Volume per atom and minimum optical phonon frequency of selected crystals of space group F-43m

Using PBE within VASP 6.6.1, we calculated the volume per atom and minimum optical phonon frequency of 9 crystals of space group F-43m. The results are collected in the table.

```
crystal   volume per atom (Å³)  min. optical phonon at Γ (cm⁻¹)
TaMnAlRh                 14.14                           176.63
Li2GaRh                  13.46                           173.26
TiNbAlMo                 16.47                           166.15
InNiCuAg                 15.50                           114.21
CeCdNi4                  14.83                           108.25
Zn2AlAg                  16.35                            89.75
MgZrTlAg                 21.19                            85.76
In2NiAg                  18.75                            54.33
HfTiO4                   27.44                            43.68
```

Crystals with a larger volume per atom tend to have a lower minimum optical phonon frequency. A counterexample is given by TiNbAlMo and CeCdNi4. With a volume per atom of 16.47 Å³, TiNbAlMo exceeds CeCdNi4 (14.83 Å³) in this respect, but its minimum optical phonon frequency, 166.15 cm⁻¹, is higher than the 108.25 cm⁻¹ found for CeCdNi4.